Table of density, density of states near the Fermi level and mean nearest-neighbour distance for crystals that contain carbon

Calculations with revPBE in Quantum ESPRESSO 7.5 were carried out for 9 crystals that contain carbon, and the resulting density, density of states near the Fermi level and mean nearest-neighbour distance are collected in the table.

<table>
<tr><th>crystal</th><th>structure</th><th>density (g/cm³)</th><th>DOS within 0.2 eV of the Fermi level (states/eV per atom)</th><th>mean nearest-neighbour distance (Å)</th></tr>
<tr><td>HfC</td><td>rock salt</td><td>12.4</td><td>0.137</td><td>2.33</td></tr>
<tr><td>WC</td><td>WC type</td><td>15.3</td><td>0.143</td><td>2.21</td></tr>
<tr><td>TiC</td><td>rock salt</td><td>4.8</td><td>0.149</td><td>2.17</td></tr>
<tr><td>Ta2C</td><td>CdI2 type</td><td>14.7</td><td>0.237</td><td>2.20</td></tr>
<tr><td>TaC</td><td>rock salt</td><td>14.2</td><td>0.323</td><td>2.24</td></tr>
<tr><td>NbC</td><td>rock salt</td><td>7.7</td><td>0.375</td><td>2.25</td></tr>
<tr><td>NbWC</td><td>P4/nmm</td><td>12.0</td><td>0.510</td><td>2.11</td></tr>
<tr><td>V2C</td><td>CdI2 type</td><td>5.7</td><td>0.524</td><td>2.03</td></tr>
<tr><td>VC</td><td>rock salt</td><td>5.8</td><td>0.576</td><td>2.08</td></tr>
</table>

A higher density of states near the Fermi level mostly goes together with a smaller mean nearest-neighbour distance in this table. An exception is found for NbC and TiC: NbC has the higher density of states near the Fermi level of the two (0.375 states/eV per atom against 0.149 states/eV per atom), yet its mean nearest-neighbour distance is larger (2.25 Å against 2.17 Å). Of all entries, HfC has the largest mean nearest-neighbour distance, at 2.33 Å, while V2C has the smallest mean nearest-neighbour distance, at 2.03 Å.